### Values of densities of states near the Fermi level across crystals of three elements

Calculations with r2SCAN in VASP 6.6.1 give the densities of states near the Fermi level of 7 crystals of three elements, collected in the table. The crystal structures were relaxed beforehand with PBE. Mean atomic masses follow from the composition and are not outputs of the calculations.

```
crystal,structure,DOS within 0.2 eV of the Fermi level (states/eV per atom),mean atomic mass (u)
V4HCl,P-1,0.66,40.04
Ga3As2N,P3m1,0.09,62.17
Mn6PdIr,P-6m2,0.76,78.53
In3CoCu,P3m1,0.37,93.39
HgPbO2,Pmma,0.20,109.95
MnFePt2,Pmmm,0.52,125.24
BaGa4Au3,P4/mmm,0.40,125.89
```

Knowing the mean atomic mass of a crystal in this table says little about its density of states near the Fermi level. The density of states near the Fermi level spans from 0.09 states/eV per atom for Ga3As2N to 0.76 states/eV per atom for Mn6PdIr.